## Survey of net spin moment per atom, density and formation energy across crystals that contain copper

The table lists 8 crystals that contain copper with their net spin moment per atom, density and formation energy. All values were calculated with rVV10 in the unnamed plane-wave code.

```
crystal        structure  net moment per atom (μB)  density (g/cm³)  formation energy (eV/atom)
In2CuO4           spinel                     0.143              6.4                       -1.28
Cu3GeO4               Cm                     0.123              5.8                       -0.71
HfCuGe2O5           P3m1                     0.015              5.8                       -1.67
CrCuBr4             P2/m                     0.500              4.8                       -0.81
NiCuH4O4             P-1                     0.300              3.9                       -0.89
CrCoCuS4            P222                     0.281              3.6                       -0.52
CuH12C4Br2N20       P4nc                     0.026              2.2                       -0.01
CuH12C4N20Cl2       P4nc                     0.026              2.0                       -0.03
```

Crystals with a higher density tend to have a lower formation energy. The rule is not strict. Not every pair follows this. Cu3GeO4 has a density of 5.8 g/cm³, and NiCuH4O4 one of 3.9 g/cm³. The formation energy of Cu3GeO4 is higher, however, at -0.71 eV/atom compared with -0.89 eV/atom.

On average, the formation energy is -1.14 eV/atom for the 4 crystals that contain oxygen, and -0.34 eV/atom for the rest. Of all entries, CuH12C4Br2N20 has the highest formation energy (-0.01 eV/atom). At the other end stands HfCuGe2O5, with -1.67 eV/atom.